# Computed volume per atom and density for crystals of space group C2/m that contain copper

We calculated the volume per atom and density of 7 crystals of space group C2/m that contain copper with PBEsol, using VASP, and collected the results in the table. The mean atomic mass column needs no calculation of the crystal. The formula fixes it.

```
crystal   volume per atom (Å³)  mean atomic mass (u)  density (g/cm³)
Ta4Co7Cu                  12.3                 100.0             13.5
Cu3Pt                     12.4                  96.4             12.9
NiCu2Pt                   12.1                  95.2             13.1
Cu2P2Se7                  23.0                  67.4              4.9
Cu2P2S7                   19.9                  37.6              3.1
KCuO2                     14.7                  33.7              3.8
Cu2P2O7                   11.1                  27.4              4.1
```

Where the mean atomic mass is higher, the density is usually higher too. One pair that goes against it is Cu2P2S7 (mean atomic mass 37.6 u, density 3.1 g/cm³) and Cu2P2O7 (mean atomic mass 27.4 u, density 4.1 g/cm³). Cu2P2S7 has the higher mean atomic mass, yet its density is lower. Why is Cu2P2S7 less dense than Cu2P2O7 when its atoms are heavier? Density is mean atomic mass divided by volume per atom, and the volume per atom of Cu2P2S7 is 19.9 Å³, compared with 11.1 Å³ for Cu2P2O7. That explains it. Mean density: 4.0 g/cm³ for the 3 crystals that contain phosphorus, 10.8 g/cm³ for all others.